## Results for crystals of space group Pnma that contain oxygen: density, band gap and mean nearest-neighbour distance

The table lists the density, band gap and mean nearest-neighbour distance of 15 crystals of space group Pnma that contain oxygen, calculated with PBE in VASP.

| crystal | density (g/cm³) | band gap (eV) | mean nearest-neighbour distance (Å) |
|---|---|---|---|
| AlHO2 | 3.29 | 5.576 | 1.385 |
| GaHO2 | 4.99 | 3.238 | 1.407 |
| BaCO3 | 3.76 | 4.314 | 1.578 |
| HfSO5 | 4.29 | 4.190 | 1.603 |
| ZnSeO4 | 4.35 | 2.116 | 1.732 |
| SeO3 | 5.04 | 0.635 | 1.841 |
| AlGaO3 | 4.99 | 2.447 | 1.845 |
| CdAl2O4 | 5.02 | 2.372 | 1.847 |
| TeO3 | 5.87 | 1.112 | 1.945 |
| LiTaO3 | 7.30 | 2.496 | 1.950 |
| ScGaO3 | 5.19 | 4.027 | 2.006 |
| La2TiO5 | 5.37 | 3.332 | 2.084 |
| LaTiO3 | 6.23 | 0.000 | 2.113 |
| Ba2WO5 | 7.01 | 2.797 | 2.116 |
| LaInO3 | 6.92 | 2.719 | 2.232 |

The mean nearest-neighbour distance ranges from 1.385 Å for AlHO2 to 2.232 Å for LaInO3. Crystals with a higher density mostly have a larger mean nearest-neighbour distance as well, though not without exception. Against this tendency, LiTaO3 combines a higher density than LaTiO3 (7.30 g/cm³ against 6.23 g/cm³) with a mean nearest-neighbour distance that is smaller (1.950 Å against 2.113 Å). GaHO2 and CdAl2O4 have nearly the same density, 4.99 g/cm³ and 5.02 g/cm³, but clearly different mean nearest-neighbour distance: 1.407 Å against 1.847 Å.

PBE usually overestimates volumes slightly, so the resulting densities are slightly too low.